What you see in the table are the surface energy, mean nearest-neighbour distance, density of states near the Fermi level and work function of 6 films with (001) faces that contain oxygen, calculated with r2SCAN using VASP.

| crystal | crystal structure | film | surface energy (J/m²) | mean nearest-neighbour distance (Å) | DOS within 0.2 eV of the Fermi level (states/eV per atom) | work function (eV) |
|---|---|---|---|---|---|---|
| Ba2IrO4(001) | I4/mmm | 6.6 Å | 0.49 | 2.2471 | 0.52 | 2.15 |
| BaCuO2(001) | Cmcm | 6.0 Å | 0.86 | 2.0618 | 0.90 | 2.97 |
| CsO2(001) | I4/mmm | 14.3 Å | 0.14 | 1.8670 | 2.39 | 4.31 |
| MoO2(001) | P4_2/mnm | 5.4 Å | 1.32 | 1.8960 | 0.26 | 4.38 |
| LiFeO2(001) | I4_1/amd | 8.1 Å | 0.94 | 2.0084 | 0.19 | 4.50 |
| TiRuO4(001) | P2_1/c | 9.7 Å | 1.41 | 1.8664 | 0.33 | 5.73 |

- The surface energy is highest for TiRuO4(001) (1.41 J/m²) and lowest for CsO2(001) (0.14 J/m²).
- The work function and the surface energy mostly go up together here. Where the work function is larger, the surface energy is usually higher too.
- Not every pair fits. For CsO2(001) the work function is 4.31 eV and for Ba2IrO4(001) it is 2.15 eV, so CsO2(001) is ahead there. Its surface energy, however, is lower: 0.14 J/m² for CsO2(001), 0.49 J/m² for Ba2IrO4(001).